Below you will find 9 crystals of four elements. Their band gap and volume per atom were computed with r2SCAN+rVV10 in VASP. The mean atomic mass does not come out of the calculations but follows from the chemical formula.

```
crystal       structure  band gap (eV)  mean atomic mass (u)  volume per atom (Å³)
CdSnBr2O2          P4mm          0.000                  70.5                19.256
NbWSe3S            P3m1          0.000                  91.0                20.792
CaZnGeBi2         P-6m2          0.000                 119.2                30.154
YAlIn2N4           P2/m          0.759                  50.2                12.123
Pb4Bi4Te5Se5         Pm          0.851                 149.9                31.768
BaSrTi2O6        P4/mmm          2.193                  41.7                12.293
LaScAl2O6        P4/mmm          2.381                  33.4                10.061
Na2TaNbO6            C2          4.321                  41.6                13.208
Sc2PbB2O7           R32          4.530                  35.9                16.590
```

BaSrTi2O6 and Na2TaNbO6 almost match in mean atomic mass, at 41.7 u and 41.6 u, but differ clearly in band gap, at 2.193 eV and 4.321 eV. Crystals with a higher mean atomic mass tend to have a smaller band gap, though not in every case. Compare Pb4Bi4Te5Se5 with CdSnBr2O2: Pb4Bi4Te5Se5 has a higher mean atomic mass (149.9 u versus 70.5 u), and still its band gap of 0.851 eV is larger than the 0.000 eV of CdSnBr2O2. Averaged over the 5 crystals that contain oxygen, the band gap is 2.685 eV, compared with 0.402 eV for the rest.